**Crystals of space group P1 that contain antimony: bulk modulus, volume per atom, Young's modulus and density**

This page collects the calculated bulk modulus, volume per atom, Young's modulus and density of 8 crystals of space group P1 that contain antimony, obtained with MACE-MPA-0 in MACE.

| crystal | bulk modulus (GPa) | volume per atom (Å³) | Young's modulus (GPa) | density (g/cm³) |
|---|---|---|---|---|
| Al5SbAsP3 | 85.1 | 22.688 | 104 | 3.1 |
| Al2In2SbAs2P | 60.5 | 26.924 | 69 | 4.5 |
| Al3Ga2In6BSb12 | 45.7 | 31.861 | 52 | 5.2 |
| Al3GaIn6B2Sb12 | 46.6 | 30.824 | 50 | 5.2 |
| TaSbO5 | 181.6 | 14.228 | 212 | 6.4 |
| TaNbSb2O10 | 118.4 | 12.306 | 183 | 6.5 |
| Ta2SbAsO8 | 77.0 | 13.774 | 112 | 6.9 |
| Bi6Sb2AsPCl2O8 | 25.4 | 20.366 | 40 | 7.3 |

Where the Young's modulus is higher, the volume per atom is usually smaller. Not all crystals follow this. Al2In2SbAs2P has a higher Young's modulus than Bi6Sb2AsPCl2O8 (69 GPa against 40 GPa) but a larger volume per atom (26.924 Å³ against 20.366 Å³). Al3Ga2In6BSb12 has the largest volume per atom in the table, 31.861 Å³, and TaNbSb2O10 the smallest volume per atom, 12.306 Å³.